Maximum shift of a host atom and defect formation energy of point defects in crystals that contain silicon

UPET was used with PET-MAD-S 1.6 to calculate maximum shift of a host atom and defect formation energy. The calculations cover 15 point defects in crystals that contain silicon. The table below gives the results.

| crystal | crystal structure | defect | max. shift of a host atom (Å) | defect formation energy (eV) |
|---|---|---|---|---|
| SiGe4 | C2/m | Si-on-Ge antisite (site 3 of 4), cell of 30 atoms | 0.05 | 0.005 |
| HfTi3Si8 | C222 | Hf-on-Ti antisite (site 1 of 2), cell of 24 atoms | 0.07 | 0.374 |
| HfTiSi4 | F222 | Si vacancy (10-fold site), cell of 35 atoms | 0.08 | 1.903 |
| ZrTi3Si8 | Amm2 | Zr-on-Ti antisite (site 1 of 2), cell of 36 atoms | 0.08 | −0.240 |
| CoNiSi4 | Pmmn | H interstitial, cell of 25 atoms | 0.11 | 1.296 |
| Si2GeSnC2 | Cm | Sn-on-Ge antisite, cell of 36 atoms | 0.15 | 1.347 |
| TaWMoSi6 | Cm | H interstitial, cell of 28 atoms | 0.15 | 0.825 |
| SiGe | Pm | Ge interstitial, cell of 33 atoms | 0.16 | 3.696 |
| MgSiAs2 | I-42d | H interstitial, cell of 33 atoms | 0.28 | 1.058 |
| Si4Ge3Sn | Pmm2 | Ge vacancy (next to 2 Ge and 2 Sn), cell of 31 atoms | 0.46 | 1.830 |
| Si4Ge3SnC2 | Cm | C vacancy (next to 2 Si), cell of 29 atoms | 0.63 | 0.894 |
| CoSi2 | fluorite | N interstitial, cell of 49 atoms | 1.41 | 2.088 |
| Si4PbC5 | R3m | Pb interstitial, cell of 31 atoms | 1.51 | 9.136 |
| ThOsSi3 | I4mm | Th-on-Os antisite, cell of 25 atoms | 1.57 | 4.565 |
| Si4Ge5Sn | I-4m2 | Ge vacancy (site 1 of 3), cell of 29 atoms | 2.41 | 1.479 |

Crystals with a higher defect formation energy mostly have a larger maximum shift of a host atom as well. The Si vacancy in HfTiSi4 and the C vacancy in Si4Ge3SnC2 are an example of an exception. Although the defect formation energy of the Si vacancy in HfTiSi4 is higher, at 1.903 eV against 0.894 eV, its maximum shift of a host atom is smaller, at 0.08 Å against 0.63 Å. Another exception is the Ge interstitial in SiGe compared with the Ge vacancy in Si4Ge5Sn. The Ge interstitial in SiGe has the higher defect formation energy, at 3.696 eV against 1.479 eV. Its maximum shift of a host atom is nonetheless smaller, at 0.16 Å against 2.41 Å. For the Ge vacancy in Si4Ge5Sn, the maximum shift of a host atom is 2.41 Å. No other crystal in the table reaches this value. At the other end, the Si-on-Ge antisite in SiGe4 has the smallest maximum shift of a host atom, 0.05 Å. Each defect is neutral. Its energy is computed for exchange of atoms with the pure elements.